# Calculated Fermi velocity and density of states near the Fermi level for crystals of space group I4/mmm

Calculated with LDA in GPAW 26.7.0, the Fermi velocity and density of states near the Fermi level of 10 crystals of space group I4/mmm are collected in the table below. All calculations use structures previously relaxed with r2SCAN. The mean atomic mass comes from the chemical formula, not from the calculations.

```
crystal  mean atomic mass (u)  mean Fermi velocity (×10⁵ m/s)  DOS within 0.2 eV of the Fermi level (states/eV per atom)
NbH                     46.96                            4.75                                                      0.539
Si3Sn                   50.74                           13.35                                                      0.511
NiCu3                   62.33                            5.58                                                      0.458
Cr2In                   72.94                            2.82                                                      0.932
Zr2Cu                   82.00                            3.93                                                      0.650
WGe2                   109.70                            4.55                                                      0.288
Cd                     112.41                           14.21                                                      0.309
In                     114.82                           14.79                                                      0.438
Pt2Si                  139.41                           10.46                                                      0.252
InCuAu2                143.08                           13.13                                                      0.282
```

At 0.932 states/eV per atom, the density of states near the Fermi level of Cr2In is the highest in the set, and at 0.252 states/eV per atom, that of Pt2Si is the lowest. As the mean atomic mass increases, the density of states near the Fermi level mostly decreases. The tendency fails for Cr2In and NbH. Although Cr2In has the higher mean atomic mass, 72.94 u against 46.96 u, its density of states near the Fermi level of 0.932 states/eV per atom is higher than the 0.539 states/eV per atom of NbH. Another case runs against the trend. Zr2Cu has a higher mean atomic mass than Si3Sn, 82.00 u against 50.74 u, but its density of states near the Fermi level of 0.650 states/eV per atom is higher than the 0.511 states/eV per atom of Si3Sn.